For 13 crystals that contain caesium, the table gives the band gap, effective hole mass and effective electron mass as calculated with r2SCAN using GPAW. Relaxation of the crystal structures was done first, with PBE.

| crystal | band gap (eV) | hole mass (mₑ) | electron mass (mₑ) |
|---|---|---|---|
| CsSnBr3 (cubic perovskite) | 0.784 | 0.07 | 0.1 |
| CsRbPtCl6 (F-43m) | 2.272 | 3.48 | 1.0 |
| CsTlIBr (P4/mmm) | 3.133 | 0.61 | 0.5 |
| Cs2NiF6 (Fm-3m) | 2.387 | 5.14 | 5.4 |
| CsKSe3 (Cmc2_1) | 1.024 | 2.57 | 0.6 |
| CsRbLi4I6 (C2/m) | 4.280 | 0.79 | 0.3 |
| Cs2NaBiF6 (Fm-3m) | 5.495 | 5.70 | 4.2 |
| CsKAgSbCl6 (F-43m) | 1.653 | 0.42 | 0.4 |
| CsLuS2 (R-3m) | 2.494 | 0.56 | 0.5 |
| CsTlHBr (P4mm) | 2.140 | 0.78 | 0.4 |
| CsRbMg2Cl6 (P-6m2) | 5.779 | 2.13 | 0.4 |
| CsK3Br4 (Im-3m) | 4.530 | 1.47 | 0.4 |
| Cs3KBr4 (Im-3m) | 4.604 | 1.85 | 0.4 |

At 5.4 mₑ, the effective electron mass of Cs2NiF6 is the largest in the table. That of CsSnBr3, at 0.1 mₑ, is the smallest. As a rule, the effective electron mass is larger where the effective hole mass is larger, with some exceptions. One exception is CsRbMg2Cl6. It has a larger effective hole mass than CsTlIBr, 2.13 mₑ against 0.61 mₑ, but a smaller effective electron mass, 0.4 mₑ against 0.5 mₑ. A further exception: CsK3Br4 has a larger effective hole mass than CsLuS2 (1.47 mₑ against 0.56 mₑ), while the effective electron mass of CsK3Br4 (0.4 mₑ) is smaller than that of CsLuS2 (0.5 mₑ).